Calculated mean nearest-neighbour distance and minimum direct gap of crystals of space group Immm

Listed below are 9 crystals of space group Immm together with their mean nearest-neighbour distance and minimum direct gap, as calculated in VASP 6.6.1 at the rSCAN level. Bear in mind that the mean atomic mass is a property of the formula alone and not an output of the calculations.

| crystal | mean nearest-neighbour distance (Å) | minimum direct gap (eV) | mean atomic mass (u) |
|---|---|---|---|
| TiSi2GeO8 | 1.810 | 2.1 | 25 |
| Li2PdO2 | 1.946 | 2.1 | 30 |
| Si2GeSnO8 | 1.818 | 3.3 | 31 |
| K2PdO2 | 2.271 | 1.8 | 43 |
| RbO | 2.161 | 2.3 | 51 |
| Hf2TiO6 | 2.117 | 2.1 | 56 |
| Hf2SnO6 | 2.174 | 2.6 | 64 |
| Ag2PdO2 | 2.137 | 1.1 | 71 |
| CsO | 2.227 | 2.2 | 74 |

The largest mean nearest-neighbour distance in the table belongs to K2PdO2, at 2.271 Å, and the smallest to TiSi2GeO8, at 1.810 Å. The mean atomic mass and the mean nearest-neighbour distance tend to rise together: a higher mean atomic mass mostly goes with a larger mean nearest-neighbour distance. Compare Ag2PdO2 with K2PdO2. The mean atomic mass is 71 u for Ag2PdO2 and 43 u for K2PdO2, so Ag2PdO2 has the higher mean atomic mass, but its mean nearest-neighbour distance is smaller: 2.137 Å against 2.271 Å.